**Crystals that contain arsenic: band gap and mean nearest-neighbour distance**

The band gap and mean nearest-neighbour distance shown below were not measured but calculated, with r2SCAN+D3(BJ) in VASP, for 10 crystals that contain arsenic. The mean atomic mass is listed only for comparison, since it can be found from the formula without any calculation.

| crystal | mean atomic mass (u) | band gap (eV) | mean nearest-neighbour distance (Å) |
|---|---|---|---|
| AlB5AsN5 (Cm) | 19 | 0.00 | 1.530 |
| B2AsN (Cm) | 28 | 0.00 | 1.641 |
| GaB5As6 (Pmm2) | 48 | 0.55 | 2.097 |
| AsS (NiAs type) | 53 | 0.00 | 2.670 |
| As2SeS2 (I4_1md) | 59 | 1.92 | 2.307 |
| Al3SbAs2 (P3m1) | 59 | 0.83 | 2.494 |
| BSbAsP (R3m) | 60 | 0.00 | 2.131 |
| GaAlAs2 (Pmn2_1) | 62 | 1.74 | 2.443 |
| In3SbAsP (Cm) | 95 | 0.18 | 2.610 |
| In6SbAs5 (P3m1) | 99 | 0.00 | 2.645 |

- The mean atomic mass of Al3SbAs2 (59 u) is almost equal to that of BSbAsP (60 u), and yet their values of band gap are clearly apart: 0.83 eV for Al3SbAs2 and 0.00 eV for BSbAsP.
- Knowing the mean atomic mass of a crystal in this table does not tell us much about its band gap, since the two show no clear relation here.
- The mean band gap is 0.14 eV for the 4 crystals that contain boron and 0.78 eV for the crystals that remain.

These results do not tell us whether all of the crystals can really be made. Some of them have so far appeared only in calculations.